Crystals of space group P4/mmm: densities of states near the Fermi level

This file covers 20 crystals of space group P4/mmm. Their densities of states near the Fermi level are results of calculations with SCAN in VASP 6.6.1, not measured values. The crystal structures were relaxed beforehand with PBE. Unlike the other columns, the mean atomic mass is obtained from the formula alone.

\begin{tabular}{lrr}
\hline
crystal & DOS within 0.2 eV of the Fermi level (states/eV per atom) & mean atomic mass (u) \\
\hline
Fe2NiRu & 1.07 & 68 \\
CaRhSO2 & 1.00 & 41 \\
HfNbO4 & 0.79 & 56 \\
KLaRu2O6 & 0.71 & 48 \\
MnFe2Pd3 & 0.61 & 81 \\
SrCaAl2O6 & 0.61 & 28 \\
Fe2PdPt & 0.61 & 103 \\
TiTaMo6 & 0.55 & 101 \\
KScNb2O6 & 0.50 & 37 \\
TiCrC2 & 0.45 & 31 \\
CaOsSO2 & 0.41 & 59 \\
MnFeCo2 & 0.39 & 57 \\
Al4AgPd & 0.31 & 54 \\
LiLaRu2O6 & 0.23 & 44 \\
NbSn2BiO6 & 0.22 & 64 \\
TaPb2BiO6 & 0.17 & 90 \\
MoSeO2 & 0.15 & 52 \\
Ba2NbBiO6 & 0.11 & 67 \\
MnCrTl2Cl6 & 0.09 & 73 \\
Ba2TaBiO6 & 0.09 & 76 \\
\hline
\end{tabular}

Of the crystals listed, 4 contain bismuth. Their mean density of states near the Fermi level is 0.15 states/eV per atom, against 0.53 states/eV per atom for the remainder. Within the present data, the density of states near the Fermi level gives little indication of the mean atomic mass.